Crystals that contain germanium: band gaps

For 10 crystals that contain germanium, the band gaps given here were calculated with TASK, using GPAW. Structural relaxation had been done earlier, with PBE. The mean atomic mass follows from the formula, so it is not a calculated result.

```
crystal    structure  mean atomic mass (u)  band gap (eV)
SiGeO4          Cmmm                 27.45          4.352
MgTi2GeO6         R3                 28.87          2.073
TiGeO4          Cmmm                 30.75          2.076
SiGeS4          P2_1                 38.16          2.525
Si14GePb       P-42m                 42.06          0.377
MnCu2GeS4     Pmn2_1                 47.86          1.049
SiGe            C2/c                 50.36          1.080
SiGe3           P3m1                 61.49          0.863
Si2Ge3Sn        Imm2                 65.46          0.651
Ge3Sn2Te5         Cm                109.33          0.597
```

As a rule, though with some exceptions, the crystals with the higher mean atomic masses have the smaller band gaps. For SiGe3 (mean atomic mass 61.49 u, band gap 0.863 eV) and Si14GePb (mean atomic mass 42.06 u, band gap 0.377 eV), the tendency fails: the higher mean atomic mass belongs to SiGe3, yet its band gap is larger.

Likewise, SiGeS4 has a higher mean atomic mass than MgTi2GeO6 (38.16 u and 28.87 u), and yet the band gap of SiGeS4, 2.525 eV, is larger than that of MgTi2GeO6, 2.073 eV. Of all entries, Si14GePb has the smallest band gap at 0.377 eV, and SiGeO4 the largest at 4.352 eV. Among the 3 crystals that contain oxygen, the band gap averages 2.834 eV, while the others average 1.020 eV.